# Computed minimum optical phonon frequency, formation energy, maximum zone-centre phonon frequency without LO shift and onset of strong absorption for crystals that contain barium

This table collects the minimum optical phonon frequency, formation energy, maximum zone-centre phonon frequency without LO shift and onset of strong absorption of 10 crystals that contain barium. Each value was calculated in VASP with PBEsol.

```
crystal    structure  min. optical phonon at Γ (cm⁻¹)  formation energy (eV/atom)  max. phonon at Γ, no LO shift (cm⁻¹)  onset of absorption above 10 per μm (eV)
Ba2TaBiO6       C2/m                               63                      −2.627                                761.21                                     3.180
Ba3SnO4         Amm2                             −245                      −2.361                                473.48                                     2.663
Ba3CdO4         Amm2                             −162                      −2.187                                398.53                                     2.386
BaO        NiAs type                               82                      −2.638                                426.89                                     3.696
BaHfAs2O8      P-3m1                              −56                      −2.272                                986.54                                     4.894
BaHfN2O8       P-3m1                             −157                      −1.447                               1093.22                                     4.428
BaHfSb2O8      P-3m1                              −72                      −2.118                                926.26                                     3.454
Ba2BiSbO6        R-3                               20                      −2.142                                664.89                                     2.738
Ba2HfTiO6     P4/mmm                             −283                      −3.345                                759.72                                     3.048
BaHfP2O8       P-3m1                              −50                      −2.981                               1177.09                                     5.375
```

The onset of strong absorption ranges from 2.386 eV for Ba3CdO4 to 5.375 eV for BaHfP2O8. Crystals with a higher maximum zone-centre phonon frequency without LO shift tend to have a higher onset of strong absorption as well. Ba2HfTiO6 and BaO run against this tendency. Ba2HfTiO6 has the higher maximum zone-centre phonon frequency without LO shift of the two (759.72 cm⁻¹ and 426.89 cm⁻¹), while its onset of strong absorption is lower (3.048 eV and 3.696 eV). The 5 crystals that contain hafnium have a mean onset of strong absorption of 4.240 eV, while the others average 2.933 eV. In the series BaHfN2O8 4.428 eV, BaHfP2O8 5.375 eV, BaHfAs2O8 4.894 eV, BaHfSb2O8 3.454 eV, one element is replaced by the next heavier member of its group, but the onset of strong absorption does not change in one direction throughout. A negative entry among the phonon frequencies marks an imaginary frequency. The corresponding structure cannot be stable in this arrangement.